The density of states near the Fermi level and Fermi velocity in this table were calculated for 8 crystals that contain titanium with vdW-DF-cx. The calculations were run in SIESTA. Structural relaxation had been done earlier, with r2SCAN. The mean atomic mass follows from the formula, so it is not a calculated result.

```
crystal,structure,DOS within 0.2 eV of the Fermi level (states/eV per atom),mean atomic mass (u),mean Fermi velocity (×10⁵ m/s)
TiSiN2,R-3m,0.152,26,3.9
HfTiN2,R-3m,0.393,64,6.5
ZrTiN2,R-3m,0.396,42,6.8
TiNbSiC,R3m,0.607,45,4.1
Ti2SiGe,Immm,0.619,49,3.4
TiAl,P4/nmm,0.956,37,2.5
TiPd,Pmma,1.184,77,2.9
Ti2Mo,I4/mmm,1.637,64,2.6
```

The Fermi velocity and the density of states near the Fermi level tend to move in opposite directions: a higher Fermi velocity usually comes with a lower density of states near the Fermi level. Not every pair follows the pattern. For ZrTiN2 and TiSiN2, the Fermi velocities are 6.8 ×10⁵ m/s and 3.9 ×10⁵ m/s, so ZrTiN2 has the higher Fermi velocity, yet the densities of states near the Fermi level are 0.396 states/eV per atom and 0.152 states/eV per atom, and the density of states near the Fermi level of ZrTiN2 is the higher one. At 1.637 states/eV per atom, the density of states near the Fermi level of Ti2Mo is the highest listed here. The lowest value, 0.152 states/eV per atom, is that of TiSiN2.